Using LAMMPS 22 Jul 2025 with MEAM, we obtained the mean nearest-neighbour distance and surface energy of 14 films that contain cobalt, listed below.

| crystal | crystal structure | film | mean nearest-neighbour distance (Å) | surface energy (J/m²) |
|---|---|---|---|---|
| Al6Co(010) | Immm | 5.6 Å | 2.6278 | 1.06 |
| Al2CoNi(110) | P4/mmm | 10.2 Å | 2.4311 | 1.49 |
| AlCo(110) | CsCl type | 14.1 Å | 2.4300 | 1.77 |
| MnCo(110) | CsCl type | 6.0 Å | 2.4016 | 1.81 |
| FeCoNi2(110) | Pmm2 | 6.1 Å | 2.4639 | 1.82 |
| CoNi(11-20) | R-3m | 7.3 Å | 2.4250 | 2.02 |
| CoPd(100) | Pmmn | 9.2 Å | 2.5384 | 2.03 |
| MnFeCo2(010) | Imm2 | 6.0 Å | 2.4105 | 2.05 |
| FeCo2Ni2(110) | I4/mmm | 7.0 Å | 2.4378 | 2.14 |
| MnFe2Co2(001) | C2/m | 9.1 Å | 2.3948 | 2.18 |
| FeCo3(110) | P4/mmm | 7.1 Å | 2.4033 | 2.25 |
| Fe3Co2Ni(010) | Cmmm | 5.8 Å | 2.4482 | 2.28 |
| Fe5Co(010) | Cmmm | 8.0 Å | 2.4380 | 2.31 |
| Fe2Co(100) | Fmmm | 5.7 Å | 2.4166 | 2.38 |

The mean nearest-neighbour distance does not follow the surface energy in any obvious way here. The surface energy is highest for Fe2Co(100) (2.38 J/m²) and lowest for Al6Co(010) (1.06 J/m²).